Each row of the table is one of 14 crystals of space group I4/mmm that contain silicon. The columns give basal-plane product of resistivity and mean free path and lattice parameter a, calculated with PBE and the program VASP.

| crystal | basal-plane product of resistivity and mean free path (×10⁻¹⁶ Ω m²) | a (Å) |
|---|---|---|
| LaPd2Si2 | 15.6 | 4.304 |
| YAu2Si2 | 18.2 | 4.268 |
| LaRu2Si2 | 24.6 | 4.240 |
| LaOs2Si2 | 20.6 | 4.239 |
| YOs2Si2 | 14.0 | 4.172 |
| LuOs2Si2 | 13.2 | 4.156 |
| LaNi2Si2 | 12.7 | 4.124 |
| LaMn2Si2 | 24.3 | 4.010 |
| LuNi2Si2 | 11.8 | 3.920 |
| ScNi2Si2 | 11.7 | 3.820 |
| Sc2Si2B | 22.6 | 3.815 |
| HfNi2Si2 | 11.9 | 3.752 |
| ZrCo2Si2 | 16.6 | 3.742 |
| MoSi2 | 61.3 | 3.218 |

The basal-plane product of resistivity and mean free path ranges from 11.7 ×10⁻¹⁶ Ω m² for ScNi2Si2 to 61.3 ×10⁻¹⁶ Ω m² for MoSi2. So MoSi2 has the largest value, and ScNi2Si2 has the smallest. Plotting the basal-plane product of resistivity and mean free path against the lattice parameter a would give a scattered picture. In this table the two show no clear connection.